Table of mean nearest-neighbour distance, density and formation energy for crystals of three elements

This table holds calculated values, not measured ones: the mean nearest-neighbour distance, density and formation energy of 10 crystals of three elements, obtained with MACE-MPA-0 in MACE. I did not calculate the mean atomic mass. It comes directly from the chemical formula.

| crystal | structure | mean nearest-neighbour distance (Å) | density (g/cm³) | mean atomic mass (u) | formation energy (eV/atom) |
|---|---|---|---|---|---|
| Hg2PBr | P3m1 | 2.743 | 7.80 | 128.01 | 0.00 |
| Mg3P2O8 | R-3m | 1.655 | 3.36 | 20.22 | -2.62 |
| Ti2WC3 | I4/mmm | 2.162 | 8.55 | 52.60 | -0.64 |
| Ga5SbP4 | I-4 | 2.414 | 4.41 | 59.43 | -0.36 |
| AlGaO3 | Cc | 1.804 | 3.62 | 28.94 | -2.53 |
| TiSi2O6 | C222 | 1.647 | 2.32 | 22.23 | -3.03 |
| Si3GeO8 | P2 | 1.791 | 4.75 | 23.74 | -2.47 |
| SrIn2Pt | Cmcm | 2.907 | 8.47 | 128.09 | -0.68 |
| Si2PbN4 | Cc | 1.799 | 6.27 | 45.63 | -0.22 |
| Al4NiPt3 | R3 | 2.527 | 11.00 | 93.98 | -0.95 |

Crystals with a higher density mostly have a higher mean atomic mass as well. Compare Ti2WC3 with Hg2PBr. Although Ti2WC3 has the higher density, 8.55 g/cm³ against 7.80 g/cm³, its mean atomic mass of 52.60 u is lower than that of Hg2PBr, 128.01 u. Compared with Ti2WC3, Hg2PBr has the heavier atoms and still the lower density, because its volume per atom of 27.3 Å³ exceeds the 10.2 Å³ of Ti2WC3. The tendency is likewise broken by Si2PbN4 and Ga5SbP4: the density is higher for Si2PbN4 (6.27 g/cm³) than for Ga5SbP4 (4.41 g/cm³), but the mean atomic mass is lower for Si2PbN4 (45.63 u) than for Ga5SbP4 (59.43 u). Although the atoms of Ga5SbP4 are heavier than those of Si2PbN4, Ga5SbP4 is less dense. This follows from its larger volume per atom: 22.4 Å³, compared with 12.1 Å³. The mean density is 3.51 g/cm³ for the 4 crystals that contain oxygen and 7.75 g/cm³ for all other crystals here. A similar density does not guarantee a similar mean atomic mass. Ti2WC3 has 8.55 g/cm³ and SrIn2Pt has 8.47 g/cm³, but their mean atomic masses are 52.60 u and 128.09 u. I find the highest density for Al4NiPt3, 11.00 g/cm³, and the lowest for TiSi2O6, 2.32 g/cm³.